For 8 crystals that contain magnesium, the table reports band gap, volume per atom and formation energy. All entries come from PBE calculations run in VASP 6.6.1.

| crystal | structure | band gap (eV) | volume per atom (Å³) | formation energy (eV/atom) |
|---|---|---|---|---|
| MgGa2O4 | spinel | 3.092 | 10.80 | -2.13 |
| Mg4Hg3O7 | R-3m | 0.000 | 11.81 | -1.54 |
| La2MgTiO6 | P2_1/c | 3.197 | 12.48 | -3.29 |
| Mg2Ni | P6_222 | 0.000 | 17.16 | -0.18 |
| MgAl4 | R-3m | 0.000 | 17.61 | 0.02 |
| Mg2ZnAs2 | P-4m2 | 0.000 | 20.12 | -0.41 |
| Mg3Sn | P6_3/mmc | 0.000 | 22.75 | -0.11 |
| CaMg4Zr | P-6m2 | 0.000 | 24.96 | 0.07 |

As a rule, though not always, the entries with a higher formation energy also show a larger volume per atom. For MgGa2O4 (formation energy -2.13 eV/atom, volume per atom 10.80 Å³) and La2MgTiO6 (formation energy -3.29 eV/atom, volume per atom 12.48 Å³), the tendency fails: the higher formation energy belongs to MgGa2O4, yet its volume per atom is smaller. Of the entries, 3 contain oxygen. Their mean volume per atom is 11.70 Å³, against 20.52 Å³ for the remainder.